### Calculated minimum optical phonon frequency and mean nearest-neighbour distance of crystals that contain molybdenum

The table below lists the minimum optical phonon frequency and mean nearest-neighbour distance of 15 crystals that contain molybdenum, calculated with optB88-vdW in CP2K. The mean atomic mass column is taken from the formula rather than from the calculations.

```json
[
  {"crystal": "MoTe2 (R3m)", "min. optical phonon at Γ (cm⁻¹)": 113, "mean nearest-neighbour distance (Å)": 2.77, "mean atomic mass (u)": 117.05},
  {"crystal": "WMo2 (CdI2 type)", "min. optical phonon at Γ (cm⁻¹)": 171, "mean nearest-neighbour distance (Å)": 2.75, "mean atomic mass (u)": 125.25},
  {"crystal": "ReMoTe4 (Cm)", "min. optical phonon at Γ (cm⁻¹)": 82, "mean nearest-neighbour distance (Å)": 2.74, "mean atomic mass (u)": 132.09},
  {"crystal": "TaVMo (P3m1)", "min. optical phonon at Γ (cm⁻¹)": 156, "mean nearest-neighbour distance (Å)": 2.69, "mean atomic mass (u)": 109.28},
  {"crystal": "MoTeSe (P6_3mc)", "min. optical phonon at Γ (cm⁻¹)": 20, "mean nearest-neighbour distance (Å)": 2.65, "mean atomic mass (u)": 100.84},
  {"crystal": "MoSi2 (I4/mmm)", "min. optical phonon at Γ (cm⁻¹)": 251, "mean nearest-neighbour distance (Å)": 2.61, "mean atomic mass (u)": 50.71},
  {"crystal": "W2MoSi6 (C222)", "min. optical phonon at Γ (cm⁻¹)": 145, "mean nearest-neighbour distance (Å)": 2.58, "mean atomic mass (u)": 70.24},
  {"crystal": "MoS2 (P6_3/mmc)", "min. optical phonon at Γ (cm⁻¹)": 32, "mean nearest-neighbour distance (Å)": 2.43, "mean atomic mass (u)": 53.36},
  {"crystal": "WMo3S8 (Imm2)", "min. optical phonon at Γ (cm⁻¹)": 27, "mean nearest-neighbour distance (Å)": 2.43, "mean atomic mass (u)": 60.68},
  {"crystal": "WMoS4 (P-6m2)", "min. optical phonon at Γ (cm⁻¹)": 28, "mean nearest-neighbour distance (Å)": 2.42, "mean atomic mass (u)": 68.01},
  {"crystal": "NbMoN2 (P-6m2)", "min. optical phonon at Γ (cm⁻¹)": 173, "mean nearest-neighbour distance (Å)": 2.21, "mean atomic mass (u)": 54.22},
  {"crystal": "HfMoN2 (P-6m2)", "min. optical phonon at Γ (cm⁻¹)": 82, "mean nearest-neighbour distance (Å)": 2.21, "mean atomic mass (u)": 75.61},
  {"crystal": "MoN (WC type)", "min. optical phonon at Γ (cm⁻¹)": 466, "mean nearest-neighbour distance (Å)": 2.20, "mean atomic mass (u)": 54.98},
  {"crystal": "Sr2MoO4 (I4/mmm)", "min. optical phonon at Γ (cm⁻¹)": 108, "mean nearest-neighbour distance (Å)": 2.15, "mean atomic mass (u)": 47.88},
  {"crystal": "MoO3 (P2_1/m)", "min. optical phonon at Γ (cm⁻¹)": 97, "mean nearest-neighbour distance (Å)": 1.78, "mean atomic mass (u)": 35.99}
]
```

MoN tops the table for minimum optical phonon frequency with 466 cm⁻¹, while MoTeSe comes last with 20 cm⁻¹. There is no obvious connection between the minimum optical phonon frequency and the mean atomic mass of these crystals.